Crystals that contain aluminium: computed volume per atom and density

The table below lists the volume per atom and density of 18 crystals that contain aluminium, calculated with PBE in VASP 6.6.1. The column with the mean atomic mass is derived from the formula, not from the calculated results.

\begin{tabular}{lrrrr}
\hline
crystal & structure & volume per atom (Å³) & density (g/cm³) & mean atomic mass (u) \\
\hline
AlIr & CsCl type & 13.7 & 13.26 & 109.60 \\
Al3WB2 & Cm & 12.1 & 6.54 & 47.73 \\
Al3S4I & P-62m & 30.3 & 2.30 & 42.01 \\
Hf3AlN4 & I4/mmm & 11.1 & 11.60 & 77.31 \\
Al4As3N & P-43m & 19.4 & 3.70 & 43.34 \\
Al4RuGe & F-43m & 16.0 & 4.86 & 46.94 \\
Al2Si & Imma & 17.1 & 2.65 & 27.35 \\
NbAl6W & Fm-3m & 32.2 & 2.82 & 54.83 \\
Al3B2P & C2/m & 13.6 & 2.72 & 22.26 \\
Al3BP2 & P6/mmm & 18.1 & 2.36 & 25.62 \\
Al3Si2I & P-4m2 & 22.3 & 3.27 & 44.00 \\
ZrAl5N6 & P-6m2 & 9.5 & 4.50 & 25.85 \\
Al4As & Im-3m & 21.6 & 2.81 & 36.57 \\
AlH5 & P-43m & 6.8 & 1.30 & 5.34 \\
AlAs4 & Fmmm & 19.8 & 5.47 & 65.33 \\
AlAs5 & P-3m1 & 23.9 & 4.64 & 66.93 \\
Al4Cu & F-43m & 20.3 & 2.80 & 34.29 \\
LuAl3N4 & Pmn2\_1 & 12.0 & 5.39 & 38.99 \\
\hline
\end{tabular}

The highest density in the table is found for AlIr (13.26 g/cm³), and the lowest density for AlH5 (1.30 g/cm³). On the whole, mean atomic mass increases along with density: where the density is higher, the mean atomic mass is usually higher too. A counterexample is given by LuAl3N4 and NbAl6W. Although LuAl3N4 has the higher density (5.39 g/cm³ against 2.82 g/cm³), a lower mean atomic mass is obtained for it (38.99 u against 54.83 u). That NbAl6W is less dense than LuAl3N4 despite its heavier atoms comes down to volume. Each atom of NbAl6W occupies 32.2 Å³, each atom of LuAl3N4 only 12.0 Å³, and since density is mean atomic mass over volume per atom, this difference decides the result. This is also observed for ZrAl5N6 and Al3S4I. Here, ZrAl5N6 is found to have the higher density of the two (4.50 g/cm³, against 2.30 g/cm³ for Al3S4I), but a mean atomic mass of 25.85 u, which is lower than the 42.01 u of Al3S4I. Density is mean atomic mass divided by volume per atom. The atoms of Al3S4I are heavier, but each takes up more room (30.3 Å³ compared with 9.5 Å³ for ZrAl5N6), and this is why Al3S4I ends up the less dense of the two.